This table collects calculated values of density and volume per atom for 15 crystals of space group P4mm. The calculations used rev-vdW-DF2 as implemented in Quantum ESPRESSO. The mean atomic mass is not a result of the calculations. It follows directly from the formula.

```
crystal    density (g/cm³)  volume per atom (Å³)  mean atomic mass (u)
MgGeO2                3.47                 15.56                 32.23
MgCuO2                3.83                 12.97                 29.96
ScInPI                4.38                 30.08                 79.41
As4PI                 5.23                 24.23                 76.26
ZnCu2SnO4             5.60                 13.90                 46.90
Mg2CdPbO4             5.83                 15.39                 54.03
GeSnI2O2              5.88                 22.47                 79.52
Sb4PI                 5.93                 30.12                107.49
BaSnO2                6.55                 18.26                 72.01
SnPbO2                7.80                 19.05                 89.48
GePbO2                7.81                 16.52                 77.96
MoBiN3                8.06                 14.29                 69.39
ZnPb2O3               8.09                 18.05                 87.96
In2CuAg               8.45                 19.70                100.26
InAuO2               10.12                 14.10                 85.95
```

The volume per atom is largest for Sb4PI (30.12 Å³). It is smallest for MgCuO2 (12.97 Å³). On the whole, the crystals with the higher mean atomic mass are also those with the larger volume per atom. Compare ZnPb2O3 with As4PI. The mean atomic mass is 87.96 u for ZnPb2O3 and 76.26 u for As4PI. The volume per atom, however, is 18.05 Å³ for ZnPb2O3 and 24.23 Å³ for As4PI, so it is smaller for ZnPb2O3. The 3 crystals that contain phosphorus have a mean volume per atom of 28.14 Å³. The others average 16.69 Å³.